Listed below are 13 crystals that contain oxygen together with their minimum optical phonon frequency and density, each obtained from an HSE06+D3 calculation in VASP.

<table>
<tr><th>crystal</th><th>structure</th><th>min. optical phonon at Γ (cm⁻¹)</th><th>density (g/cm³)</th></tr>
<tr><td>Au2C2SN2O</td><td>Pm</td><td>40.5</td><td>5.35</td></tr>
<tr><td>CO2</td><td>Pa-3</td><td>58.6</td><td>1.61</td></tr>
<tr><td>CO2</td><td>Pnma</td><td>51.4</td><td>1.59</td></tr>
<tr><td>SeCO</td><td>R3m</td><td>76.7</td><td>2.31</td></tr>
<tr><td>HgO</td><td>C2/c</td><td>57.5</td><td>10.41</td></tr>
<tr><td>CO2</td><td>P4_2/mnm</td><td>88.4</td><td>1.61</td></tr>
<tr><td>SO2</td><td>Aea2</td><td>50.7</td><td>1.87</td></tr>
<tr><td>CO2</td><td>R-3c</td><td>23.3</td><td>1.60</td></tr>
<tr><td>CO</td><td>Pnma</td><td>34.7</td><td>1.06</td></tr>
<tr><td>H4CN2O</td><td>P-42_1m</td><td>49.8</td><td>1.41</td></tr>
<tr><td>HgO</td><td>Pnma</td><td>36.5</td><td>10.44</td></tr>
<tr><td>CO2</td><td>Cmce</td><td>59.1</td><td>1.61</td></tr>
<tr><td>CSO</td><td>R3m</td><td>85.7</td><td>1.45</td></tr>
</table>

The density and the minimum optical phonon frequency do not appear to be related in any consistent way here. At 10.44 g/cm³, the density of HgO (Pnma) exceeds that of every other entry, and at 1.06 g/cm³, the density of CO is below all the rest.